# Films that contain tantalum compared by work function and surface energy

This entry covers 11 films that contain tantalum. Their work function and surface energy come from PBEsol calculations run in Quantum ESPRESSO.

\begin{tabular}{lrrrr}
\hline
crystal & crystal structure & film & work function (eV) & surface energy (J/m²) \\
\hline
Ta2S5(010) & Pmmn & 22.5 Å & 5.40 & 0.582 \\
Ta2NbC3(001) & Cmcm & 8.9 Å & 3.63 & 1.827 \\
Ta2NbN3(10-10) & P-62m & 4.5 Å & 4.62 & 3.662 \\
TaHgS2(11-20) & R-3m & 9.9 Å & 4.94 & 0.588 \\
TaW(010) & Cmmm & 11.4 Å & 4.87 & 3.002 \\
Ta2VSi6(001) & C222 & 13.0 Å & 4.05 & 2.585 \\
TaMoC2(11-20) & P-6m2 & 8.9 Å & 4.13 & 3.310 \\
Ta3As2P(010) & Imm2 & 10.2 Å & 4.76 & 2.836 \\
Hf2Ta3C5(010) & Immm & 6.8 Å & 3.52 & 1.798 \\
TiTaNbC3(110) & I4mm & 8.8 Å & 3.80 & 1.726 \\
TaRu3(111) & Cu3Au type & 8.9 Å & 4.85 & 2.645 \\
\hline
\end{tabular}

Of all the crystals listed, Ta2S5(010) comes out with the largest work function (5.40 eV), while Hf2Ta3C5(010) has the smallest (3.52 eV). The surface energy does not follow the work function in any clear way here. Splitting the table helps here: 4 crystals contain carbon, with a mean work function of 3.77 eV, against 4.78 eV for the others.